### Crystals that contain scandium, calculated density and volume per atom

This table holds calculated density and volume per atom for 9 crystals that contain scandium. The calculations used PBEsol and were run in GPAW 26.7.0. Mean atomic masses are given from the formula and are not calculation results.

| crystal | structure | mean atomic mass (u) | density (g/cm³) | volume per atom (Å³) |
|---|---|---|---|---|
| ScReC2 | P6_3/mmc | 63.8 | 10.07 | 10.5 |
| ScTaZnAs | Pmmn | 91.6 | 8.36 | 18.2 |
| ScNi2Sn | Heusler | 70.3 | 7.94 | 14.7 |
| ScCu2 | I4/mmm | 57.3 | 6.52 | 14.6 |
| Sc2ZrAs2SeS | Pmm2 | 63.1 | 4.94 | 21.2 |
| KScZr2O6 | I-42m | 36.2 | 4.77 | 12.6 |
| CaSc2Sn2 | P4mm | 73.5 | 3.60 | 33.9 |
| ScAlSi | P-6m2 | 33.3 | 3.19 | 17.4 |
| ScBN2 | R3 | 20.9 | 3.00 | 11.6 |

In most cases, the crystal with the higher density also has the higher mean atomic mass. Compare ScCu2 with CaSc2Sn2. The density is 6.52 g/cm³ for ScCu2 and 3.60 g/cm³ for CaSc2Sn2. The mean atomic mass is 57.3 u for ScCu2 and 73.5 u for CaSc2Sn2, so ScCu2 has the lower mean atomic mass despite its higher density. Density equals mean atomic mass over volume per atom. For CaSc2Sn2 the mass is larger, but the volume per atom is also larger: 33.9 Å³ compared with 14.6 Å³ for ScCu2. The volume wins, so CaSc2Sn2 is less dense.